**Crystals that contain selenium: band gaps from calculation**

For 7 crystals that contain selenium, the band gaps were computed with revTPSS in VASP, and the results appear in the table. The atomic positions and cells came from an earlier relaxation with r2SCAN. Unlike the other columns, the mean atomic mass required no calculation beyond the formula.

| crystal | structure | mean atomic mass (u) | band gap (eV) |
|---|---|---|---|
| BiSbTe2Se | Imm2 | 132.98 | 0.00 |
| Hg5Se2S3 | I-4m2 | 125.71 | 0.00 |
| AgBiSe2 | R-3m | 118.70 | 0.24 |
| ZnCdW2Se8 | P2 | 98.10 | 0.00 |
| MgCd2Te2Se | P3m1 | 97.22 | 1.09 |
| Na3SbSe4 | I-43m | 63.33 | 1.26 |
| MgCdSeS | Pmm2 | 61.94 | 1.82 |

Where the band gap was larger, the mean atomic mass was usually lower. Not every pair followed this tendency. AgBiSe2 had the larger band gap (0.24 eV against 0.00 eV for ZnCdW2Se8), yet its mean atomic mass was higher: 118.70 u against 98.10 u.